### Point defects in crystals that contain platinum, computed density of states near the Fermi level and maximum atomic spin moment

Calculated values of density of states near the Fermi level and maximum atomic spin moment for 12 point defects in crystals that contain platinum follow. Method: PBEsol. Program: Quantum ESPRESSO.

\begin{tabular}{lrrrr}
\hline
crystal & crystal structure & defect & DOS within 0.4 eV of the Fermi level (states/eV per atom) & max. spin moment of an atom (μB) \\
\hline
MnCoNi3Pt3 & P4mm & 16.7\% Fe & 1.08 & 3.303 \\
FeNi5Pt2 & P4/mmm & 20\% Pd & 1.17 & 2.965 \\
FeCoNiPt & Pmmm & 25\% Al & 0.82 & 2.859 \\
Cu5Pt & P-3m1 & 5\% Fe & 0.47 & 2.764 \\
Fe6NiPt & P4/mmm & Ni-on-Pt antisite, cell of 32 atoms & 0.95 & 2.750 \\
Co2NiPt & P3m1 & 25\% Fe & 0.93 & 2.747 \\
Fe6Co2Ni3Pt & Amm2 & 8.33\% Ru & 1.06 & 2.647 \\
CoCu2Pt3 & P3m1 & 8.33\% Ir & 0.76 & 1.950 \\
Al6CoPt3 & P3m1 & Co-on-Al antisite (site 4 of 6), cell of 30 atoms & 0.46 & 1.786 \\
CoNiPtRu & P4mm & 12.5\% Cu & 1.29 & 1.232 \\
Ti2VPt & Heusler & V vacancy, cell of 31 atoms & 0.96 & 0.782 \\
Ni2Pt & P-3m1 & 5.56\% Al & 1.33 & 0.776 \\
\hline
\end{tabular}

- For MnCoNi3Pt3 with 16.7% Fe the maximum atomic spin moment is 3.303 μB, the largest maximum atomic spin moment listed. For Ni2Pt with 5.56% Al it is 0.776 μB, the smallest maximum atomic spin moment listed.
- The density of states near the Fermi level and the maximum atomic spin moment show no consistent connection here.
- The density of states near the Fermi level of the Ni-on-Pt antisite in Fe6NiPt and of the V vacancy in Ti2VPt is almost equal, 0.95 states/eV per atom against 0.96 states/eV per atom. The maximum atomic spin moment is not: 2.750 μB against 0.782 μB.
- Averaged over the 4 crystals that contain iron, the maximum atomic spin moment is 2.805 μB. Averaged over the others, it is 1.917 μB.